Listed below are 7 crystals of space group I-4m2 with their density, volume per atom, density of states near the Fermi level and band gap, as computed with vdW-DF-cx in SIESTA.

| crystal | density (g/cm³) | volume per atom (Å³) | DOS within 0.2 eV of the Fermi level (states/eV per atom) | band gap (eV) |
|---|---|---|---|---|
| Ge2Pb3C | 7.691 | 28.0 | 0.3 | 0.000 |
| Ge2Sn3C | 5.728 | 24.8 | 0.2 | 0.000 |
| Ge5C | 5.296 | 19.6 | 0.1 | 0.000 |
| Ge2Sn | 5.286 | 27.6 | 0.1 | 0.000 |
| Ge5Sn | 5.173 | 25.8 | 0.0 | 0.000 |
| Mg2Co3O5 | 4.440 | 11.4 | 0.7 | 0.000 |
| Si3Ge2C | 3.816 | 17.5 | 0.1 | 0.000 |

A larger volume per atom tends to accompany a higher density, though not in every case. Although Ge2Sn has a larger volume per atom than Ge2Sn3C (27.6 Å³ and 24.8 Å³), its density of 5.286 g/cm³ is lower than the 5.728 g/cm³ of Ge2Sn3C. The density of a crystal equals its mean atomic mass divided by its volume per atom. With the mass in u and the volume in Å³, multiplication by 1.6605 gives the density in g/cm³.